Table of maximum gap near the Fermi level and maximum shift of a host atom for point defects in crystals that contain lanthanum

The table below lists the calculated maximum gap near the Fermi level and maximum shift of a host atom of 6 point defects in crystals that contain lanthanum, obtained with PBEsol in the unnamed plane-wave code.

```json
[
  {"crystal": "LaBi2ClO4", "crystal structure": "P4/mmm", "defect": "Cl interstitial, cell of 33 atoms", "max. gap near the Fermi level (eV)": 0.8, "max. shift of a host atom (Å)": 0.1},
  {"crystal": "Sr2LaRuO6", "crystal structure": "R-3", "defect": "La-on-Sr antisite, cell of 30 atoms", "max. gap near the Fermi level (eV)": 1.6, "max. shift of a host atom (Å)": 0.1},
  {"crystal": "LaYTa2O8", "crystal structure": "C2", "defect": "La interstitial, cell of 25 atoms", "max. gap near the Fermi level (eV)": 2.5, "max. shift of a host atom (Å)": 0.4},
  {"crystal": "CsLaS2", "crystal structure": "R-3m", "defect": "La vacancy, +2% biaxial strain in the (0001) plane, cell of 27 atoms", "max. gap near the Fermi level (eV)": 2.5, "max. shift of a host atom (Å)": 0.4},
  {"crystal": "LaLuY2O6", "crystal structure": "P3m1", "defect": "Lu interstitial, cell of 31 atoms", "max. gap near the Fermi level (eV)": 2.7, "max. shift of a host atom (Å)": 0.4},
  {"crystal": "La2Ti2O7", "crystal structure": "Cmc2_1", "defect": "O interstitial, cell of 45 atoms", "max. gap near the Fermi level (eV)": 2.8, "max. shift of a host atom (Å)": 0.8}
]
```

The maximum gap near the Fermi level ranges from 0.8 eV for the Cl interstitial in LaBi2ClO4 up to 2.8 eV for the O interstitial in La2Ti2O7. Maximum shift of a host atom and maximum gap near the Fermi level tend to move together here, a larger maximum shift of a host atom mostly coming with a larger maximum gap near the Fermi level.